# Calculated effective electron mass and minimum direct gap of crystals of two elements

This table holds calculated effective electron mass and minimum direct gap for 13 crystals of two elements. The method is PBE, and the program is FLEUR. Structures were relaxed beforehand with PBEsol.

```
crystal,electron mass (mₑ),minimum direct gap (eV)
TiO2 (P4_2/nmc),0.721,2.49
PbF2 (fluorite),0.687,4.56
RuP2 (Pnnm),0.663,1.00
CaF2 (fluorite),0.554,7.67
HgTe (P3_221),0.503,0.58
Li2S (antifluorite),0.400,4.38
MgO (P4_2/mnm),0.360,3.51
SiC (wurtzite),0.359,3.98
MgO (rock salt),0.348,4.69
Rb2S (antifluorite),0.343,2.56
Li3N (P6_3/mmc),0.336,2.20
BAs (wurtzite),0.317,2.18
Li3P (P6_3/mmc),0.294,2.11
```

Minimum direct gap and effective electron mass are not clearly related in these data. The effective electron mass is largest for TiO2, at 0.721 mₑ, and smallest for Li3P, at 0.294 mₑ. Mean effective electron mass: 0.343 mₑ for the 3 crystals that contain lithium, 0.485 mₑ for the rest.